Crystals that contain palladium: density of states near the Fermi level and Fermi velocity

The density of states near the Fermi level and Fermi velocity given here for 6 crystals that contain palladium were obtained by calculation, using MS2 as implemented in VASP. All crystal structures in this set come from an earlier relaxation with PBE. Please keep in mind that the mean atomic mass follows from the formula alone and did not come out of the calculations.

```
crystal	mean atomic mass (u)	DOS within 0.2 eV of the Fermi level (states/eV per atom)	mean Fermi velocity (×10⁵ m/s)
PdBi2 (I4/mmm)	174.79	0.44	8.3
PdPtBiSb (P3m1)	158.06	0.55	7.0
KInPd (half-Heusler)	86.78	0.54	5.0
FePd2 (P-3m1)	89.56	0.74	4.6
AgPd (P3m1)	107.15	0.74	4.4
Ti2Pd (I4/mmm)	67.38	0.62	4.3
```

The highest Fermi velocity in the table belongs to PdBi2, at 8.3 ×10⁵ m/s. The lowest belongs to Ti2Pd, at 4.3 ×10⁵ m/s. There is a tendency, with some exceptions, for the mean atomic mass to be higher in crystals where the Fermi velocity is higher. Not every pair follows the trend. KInPd, whose Fermi velocity is higher than that of AgPd (5.0 ×10⁵ m/s versus 4.4 ×10⁵ m/s), has a mean atomic mass of 86.78 u, which is lower than the 107.15 u found for AgPd.